For each of 9 films with (110) faces, the table gives the minimum direct gap, ionisation energy and electron affinity as calculated with HSE06@PBE in GPAW. Before the calculations, the structures were relaxed using PBEsol.

| crystal | crystal structure | film | minimum direct gap (eV) | ionisation energy (eV) | electron affinity (eV) |
|---|---|---|---|---|---|
| Si2N2O(110) | – | 9 Å, N at the surface | 5.37 | 7.7 | 2.53 |
| AlN(110) | zinc blende | 18.6 Å | 4.22 | 6.6 | 2.53 |
| MgSe(110) | zinc blende | 8.4 Å | 3.74 | 7.0 | 3.22 |
| KInS2(110) | I-42d | 10.1 Å | 3.22 | 6.1 | 2.83 |
| CsKS(110) | half-Heusler | 5.5 Å | 2.60 | 3.8 | 1.16 |
| AgGaS2(110) | I-42d | 16.0 Å | 2.59 | 6.7 | 4.09 |
| SnSeS(110) | Imma | 8.0 Å | 1.49 | 6.3 | 4.87 |
| GaAlP2(110) | I-42d | 5.8 Å | 1.18 | 6.0 | 4.89 |
| In5P3N2(110) | – | 10 Å, N at the surface | 0.22 | 5.2 | 5.05 |

The electron affinity and the minimum direct gap broadly run in opposite directions: crystals with a larger electron affinity generally have a smaller minimum direct gap. MgSe(110) and CsKS(110) run against this: MgSe(110) has the larger electron affinity (3.22 eV against 1.16 eV), yet its minimum direct gap is larger, 3.74 eV against 2.60 eV.